# Crystals that contain aluminium: bulk modulus, shear modulus and density

This brief covers 11 crystals that contain aluminium. Their bulk modulus, shear modulus and density, as listed in the table, were calculated with SevenNet-l3i5 in SevenNet.

| crystal | bulk modulus (GPa) | shear modulus (GPa) | density (g/cm³) |
|---|---|---|---|
| Al4P3N (P-43m) | 104.68 | 35.9 | 2.52 |
| AlB5P6 (Cm) | 166.32 | 85.2 | 2.91 |
| GaAlSb2 (Pmc2_1) | 38.81 | 17.5 | 4.70 |
| AlGa2Sb3 (Imm2) | 32.03 | 17.2 | 4.94 |
| AlGaAg2Se4 (Aem2) | 47.83 | 13.9 | 5.04 |
| AlIn3N4 (Pm) | 141.73 | 60.5 | 6.08 |
| Al2NiRu (P2_1) | 161.12 | 50.3 | 6.68 |
| BaHfAl2O6 (P4/mmm) | 186.30 | 107.5 | 7.28 |
| Al2AgAuO4 (C2/m) | 161.90 | 62.1 | 7.62 |
| AlGaFePd (P4mm) | 205.17 | 56.3 | 8.15 |
| Ta3Nb3AlPt (R3) | 192.30 | 46.9 | 12.28 |

In terms of density, Ta3Nb3AlPt (12.28 g/cm³) and Al4P3N (2.52 g/cm³) mark the two ends of the range. The table shows a tendency for density and bulk modulus to increase together: where the density is higher, the bulk modulus is mostly higher. The tendency does not hold for AlGa2Sb3 and Al4P3N. Although AlGa2Sb3 has a higher density (4.94 g/cm³, against 2.52 g/cm³ for Al4P3N), its bulk modulus of 32.03 GPa is lower than the 104.68 GPa of Al4P3N.